The table below lists the Debye temperature, Poisson's ratio and formation energy of 13 crystals that contain titanium, calculated with PET-OMat-S in UPET 0.3.1.

```
crystal	structure	elastic Debye temperature (K)	Poisson's ratio	formation energy (eV/atom)
ZrTi6CrC4	P-6m2	421.78	0.367	-0.5624
TiVCo4Sn2	P4/nmm	424.79	0.289	-0.2357
TiCrN2	Fd-3m	694.79	0.289	-1.1024
TiNbS4	P2_1/c	434.26	0.214	-1.0107
Ti3V2C2N3	R3m	830.92	0.257	-1.2021
TiNi	CsCl type	316.03	0.401	-0.3569
TiFe	CsCl type	530.05	0.281	-0.4245
Ti2AlMo	Heusler	381.04	0.357	-0.3186
Ti3MoCN	Imm2	495.97	0.323	-0.8270
TiCoBi	half-Heusler	311.22	0.299	-0.2871
TiVN2	P-3m1	820.58	0.264	-1.4033
TiNb2Al9	C2/m	603.55	0.203	-0.4104
Zr2HfTiN4	P2/m	589.02	0.263	-1.7773
```

There was a general trend in the table for the formation energy to be lower when the Debye temperature was higher. An exception to this was found in TiNb2Al9 compared with TiNbS4: 603.55 K against 434.26 K for the Debye temperature, which is higher for TiNb2Al9, but −0.4104 eV/atom against −1.0107 eV/atom for the formation energy, which is higher for TiNb2Al9. The mean formation energy was −1.2624 eV/atom among the 5 crystals that contain nitrogen and −0.4508 eV/atom among the rest.